The table below lists the estimated Vickers hardness, effective hole mass, Debye temperature and elastic constant C33 of 6 crystals that contain phosphorus, all calculated with PBEsol in Quantum ESPRESSO.

```
crystal	structure	estimated Vickers hardness (GPa)	hole mass (mₑ)	elastic Debye temperature (K)	C33 (GPa)
AlIn4P5	I-4m2	5.20	0.17	321.5	99.0
AlGa2SbP2	I-4m2	6.23	0.17	363.4	107.6
Al3As2P	P3m1	6.29	0.27	420.7	149.3
Al4AsP3	R3m	6.69	0.33	484.6	160.0
AlBSbP	P3m1	8.87	0.28	465.5	225.1
AlB2PN2	I-4m2	25.04	0.37	1124.4	398.0
```

There is a general tendency for the effective hole mass to be larger in crystals whose Debye temperature is higher. These results do not show which of the crystals can be made, and some of them have only ever existed on paper.